## Phosphorus vacancies, computed maximum gap near the Fermi level and outward shift of the neighbours

12 phosphorus vacancies are listed below with their maximum gap near the Fermi level and outward shift of the neighbours. All values were calculated with PBE in the unnamed code.

```
crystal     crystal structure                                                                                         defect  max. gap near the Fermi level (eV)  mean outward shift of neighbours (Å)
GaInSbP                P222_1                                                                    P vacancy, cell of 31 atoms                               0.312                                  0.13
Ca2Be4As3P                 Cm                                                                    P vacancy, cell of 49 atoms                               0.963                                  0.11
GaInAsP                    Cm                                                     P vacancy (next to 4 Ga), cell of 35 atoms                               0.256                                 -0.08
AlGa4In3P8                 Pm                                                      P vacancy (site 8 of 8), cell of 31 atoms                               0.305                                 -0.10
Ga4P3N                  P-4m2                                                      P vacancy (site 1 of 2), cell of 31 atoms                               0.271                                 -0.12
In4As3P                  Cmm2                                                                    P vacancy, cell of 31 atoms                               0.534                                 -0.13
SiP                         –                                               P vacancy (site 1 of 3), sheet, cell of 35 atoms                               0.660                                 -0.14
AlP               zinc blende                                                                    P vacancy, cell of 53 atoms                               1.131                                 -0.14
Al3InSb2P2                 Cm                                            P vacancy (next to 2 Al and 2 In), cell of 31 atoms                               0.248                                 -0.15
Al3GaIn2P6                 Cm                                                      P vacancy (site 4 of 4), cell of 35 atoms                               0.916                                 -0.20
InP               zinc blende                                                                    P vacancy, cell of 31 atoms                               0.821                                 -0.21
GaInP2                 Pmn2_1  P vacancy (next to 1 Ga and 3 In), −2.25% biaxial strain in the (001) plane, cell of 31 atoms                               0.403                                 -0.23
```

No trend links the maximum gap near the Fermi level to the outward shift of the neighbours among the listed crystals.